# Computed mean nearest-neighbour distance and surface energy for films with (100) faces

Listed below are 18 films with (100) faces together with their mean nearest-neighbour distance and surface energy. These values were obtained from calculations with MACE-MPA-0 performed in MACE.

\begin{tabular}{lrrrr}
\hline
crystal & crystal structure & film & mean nearest-neighbour distance (Å) & surface energy (J/m²) \\
\hline
TeO2(100) & P2\_12\_12\_1 & 4.3 Å & 1.92 & 0.210 \\
MgAgSb(100) & P4/nmm & 4.5 Å & 2.86 & 0.370 \\
Ga3SbAs2(100) & I-4m2 & 8.2 Å & 2.51 & 0.481 \\
CoSbO4(100) & I-4m2 & 5.9 Å & 1.93 & 0.696 \\
La2SbTe3(100) & P4/nmm & 6.6 Å & 3.17 & 0.732 \\
La2CuO4(100) & I4/mmm & 7.9 Å & 2.16 & 0.872 \\
In2Ni3Au(100) & I4mm & 7.8 Å & 2.52 & 1.060 \\
Fe2As(100) & P4/nmm & 3.6 Å & 2.46 & 1.117 \\
ZrHfAs4(100) & Pmn2\_1 & 7.3 Å & 2.68 & 1.168 \\
YNi2Ge2(100) & I4/mmm & 8.1 Å & 2.46 & 1.363 \\
NiPtSi2(100) & Pmn2\_1 & 7.0 Å & 2.33 & 1.594 \\
IrO2(100) & P4\_2/mnm & 6.8 Å & 1.97 & 1.701 \\
FeB2(100) & Pnma & 7.2 Å & 1.80 & 1.831 \\
TiWSi2(100) & Imm2 & 7.7 Å & 2.52 & 2.127 \\
ZrIr2MoSi2(100) & Pmn2\_1 & 3.8 Å & 2.50 & 2.226 \\
YSc4N5(100) & C2/m & 14.1 Å & 2.16 & 2.556 \\
WMo(100) & C2/m & 8.9 Å & 2.70 & 3.028 \\
NbW2Mo3(100) & C2/m & 9.5 Å & 2.68 & 3.786 \\
\hline
\end{tabular}

The mean nearest-neighbour distance ranged from 1.80 Å for FeB2(100) to 3.17 Å for La2SbTe3(100). No clear relation between the surface energy and the mean nearest-neighbour distance was evident in this table.